## Films with (100) faces: surface energy and mean nearest-neighbour distance

The table lists the surface energy and mean nearest-neighbour distance of 9 films with (100) faces. All values were calculated with PBEsol in GPAW 26.7.0.

```
crystal,crystal structure,film,surface energy (J/m²),mean nearest-neighbour distance (Å)
CoNiSiGe(100),P2_1,4.5 Å,1.207,2.329
CuW(100),P4/nmm,7.9 Å,2.856,2.499
In2TeS(100),Pmn2_1,6.3 Å,0.509,2.596
Si2GeC(100),Pmn2_1,9.9 Å,0.679,1.999
Ba2Bi(100),I4/mmm,7.8 Å,0.468,3.551
Te(100),Cmmm,6.8 Å,0.260,3.036
ZnCd2Te3(100),I-4m2,9.0 Å,0.286,2.681
SiGeO4(100),P-42_1m,4.3 Å,1.131,1.752
TiSiGe(100),Fdd2,6.1 Å,2.075,2.513
```

The largest mean nearest-neighbour distance in the table belongs to Ba2Bi(100), with 3.551 Å. The smallest belongs to SiGeO4(100), with 1.752 Å. Where the mean nearest-neighbour distance is larger, the surface energy is mostly lower. CuW(100) and SiGeO4(100) go against this tendency. CuW(100) has the larger mean nearest-neighbour distance, 2.499 Å against 1.752 Å. Yet its surface energy is higher, 2.856 J/m² against 1.131 J/m².